# Crystals with the half-Heusler structure compared by mean nearest-neighbour distance, density, formation energy and band gap

The following table gives calculated mean nearest-neighbour distance, density, formation energy and band gap for 6 crystals with the half-Heusler structure. The calculations used WC and were carried out in ABINIT.

```
crystal  mean nearest-neighbour distance (Å)  density (g/cm³)  formation energy (eV/atom)  band gap (eV)
TaFeSb                                 2.552             11.6                       -0.35          0.862
TiIrAs                                 2.549             10.3                       -0.83          0.773
NbFeSb                                 2.553              8.8                       -0.41          0.537
ZrIrAs                                 2.642             10.5                       -0.93          0.363
VFeSb                                  2.481              8.1                       -0.27          0.327
HfIrAs                                 2.632             13.2                       -0.88          0.000
```

The largest mean nearest-neighbour distance in the table belongs to ZrIrAs, and the smallest mean nearest-neighbour distance belongs to VFeSb. The table shows an inverse tendency between formation energy and mean nearest-neighbour distance. A higher formation energy mostly comes with a smaller mean nearest-neighbour distance. A counterexample: TaFeSb (formation energy -0.35 eV/atom, mean nearest-neighbour distance 2.552 Å) and TiIrAs (formation energy -0.83 eV/atom, mean nearest-neighbour distance 2.549 Å). The formation energy of TaFeSb is higher, yet its mean nearest-neighbour distance is larger. For TiIrAs 2.549 Å, ZrIrAs 2.642 Å, HfIrAs 2.632 Å, where only one element changes down a group of the periodic table, the mean nearest-neighbour distance is not monotonic.

Band gaps calculated with WC are usually smaller than measured ones.